For 7 crystals that contain nitrogen, the density, Young's modulus and minimum optical phonon frequency were calculated with SevenNet-0, using SevenNet 0.13.0, and the results are collected in the following table.

| crystal | density (g/cm³) | Young's modulus (GPa) | min. optical phonon at Γ (cm⁻¹) |
|---|---|---|---|
| YAlIn2N4 (P3m1) | 5.411 | 111 | 57 |
| Sc4InN5 (R3m) | 4.051 | 127 | 62 |
| GaIn6N7 (R3m) | 6.538 | 133 | 40 |
| CrMoN2 (P3m1) | 7.506 | 184 | 50 |
| HfVN2 (P-6m2) | 10.431 | 229 | 105 |
| HfTiNbN3 (P3m1) | 9.260 | 237 | 96 |
| Zr6CN5 (C2/m) | 6.997 | 285 | 131 |

At one end of the range lies HfVN2, whose density of 10.431 g/cm³ is the highest in the table. At the other end lies Sc4InN5, with 4.051 g/cm³. On the whole, a higher Young's modulus is accompanied by a higher density, though some exceptions occur. The trend does not hold for Zr6CN5 and HfVN2: although Zr6CN5 has the higher Young's modulus of the two (285 GPa against 229 GPa), its density of 6.997 g/cm³ is lower than the 10.431 g/cm³ of HfVN2. If the crystals that contain indium are taken separately, 3 in number, their mean density is found to be 5.333 g/cm³, compared with 8.549 g/cm³ for the remainder.